For 9 crystals that contain silicon I calculated the effective electron mass, mean nearest-neighbour distance and minimum direct gap with PBEsol, running the calculations in VASP 6.6.1. The table lists the results. The mean atomic mass follows from the chemical formula alone, so it is not a computed result.

```
crystal	electron mass (mₑ)	mean nearest-neighbour distance (Å)	minimum direct gap (eV)	mean atomic mass (u)
CaCu2SiTe4 (I-42m)	0.52	2.6083	1.224	88
Hf3Si3N8 (P31c)	1.61	1.8183	2.506	52
ZrSiGeN4 (Pm)	0.64	1.8257	2.062	35
Si2SnC3 (P3m1)	0.31	1.9162	2.386	35
YNbSiGeO8 (I-4m2)	2.33	1.7675	3.148	34
ZnSiO3 (Imm2)	0.33	1.8321	2.506	28
K2SiO3 (Cmc2_1)	0.47	1.9720	3.938	26
ZrSi3O8 (Immm)	0.89	1.8100	3.098	25
MgSiO3 (R32)	0.38	1.8425	5.280	20
```

Most crystals with a larger mean nearest-neighbour distance come out with a smaller effective electron mass. This does not hold for CaCu2SiTe4 and ZnSiO3: CaCu2SiTe4 has the larger mean nearest-neighbour distance of the two, 2.6083 Å against 1.8321 Å, and still the larger effective electron mass, 0.52 mₑ against 0.33 mₑ. I find the largest mean nearest-neighbour distance for CaCu2SiTe4 (2.6083 Å) and the smallest mean nearest-neighbour distance for YNbSiGeO8 (1.7675 Å).